Below are the elastic constant C13, elastic constant C11 and mean nearest-neighbour distance of 13 crystals of space group R-3m that contain nitrogen. Every value was computed with SevenNet-0 using SevenNet.

| crystal | C13 (GPa) | C11 (GPa) | mean nearest-neighbour distance (Å) |
|---|---|---|---|
| Zr3Si3N8 | 182 | 318.6 | 1.97 |
| Ge3Sn3N8 | 95 | 299.0 | 2.06 |
| TiMoN2 | 394 | 547.5 | 2.09 |
| ScAlN2 | 158 | 435.3 | 2.13 |
| Zr3Sn3N8 | 141 | 274.7 | 2.14 |
| TaNb4N5 | 213 | 300.3 | 2.18 |
| ScGaN2 | 115 | 354.5 | 2.18 |
| Sc3AlN4 | 133 | 368.4 | 2.19 |
| Sc3GaN4 | 130 | 353.4 | 2.21 |
| Sc3InN4 | 104 | 313.8 | 2.26 |
| Y3AlN4 | 114 | 261.6 | 2.34 |
| Sr2NF | 33 | 100.9 | 2.64 |
| Ba2IN | 27 | 52.4 | 3.05 |

On the whole, crystals with a higher elastic constant C13 have a smaller mean nearest-neighbour distance, though the trend is not strict. Comparing Sc3AlN4 and Ge3Sn3N8 shows an exception. The elastic constant C13 is higher for Sc3AlN4 (133 GPa) than for Ge3Sn3N8 (95 GPa). The mean nearest-neighbour distance, however, is larger for Sc3AlN4 (2.19 Å) than for Ge3Sn3N8 (2.06 Å). Of all the entries, Ba2IN comes out with the largest mean nearest-neighbour distance (3.05 Å) and Zr3Si3N8 with the smallest mean nearest-neighbour distance (1.97 Å). Replacing one element by the one below it in its group gives the series Sc3AlN4 2.19 Å, Sc3GaN4 2.21 Å, Sc3InN4 2.26 Å, and the mean nearest-neighbour distance rises each time.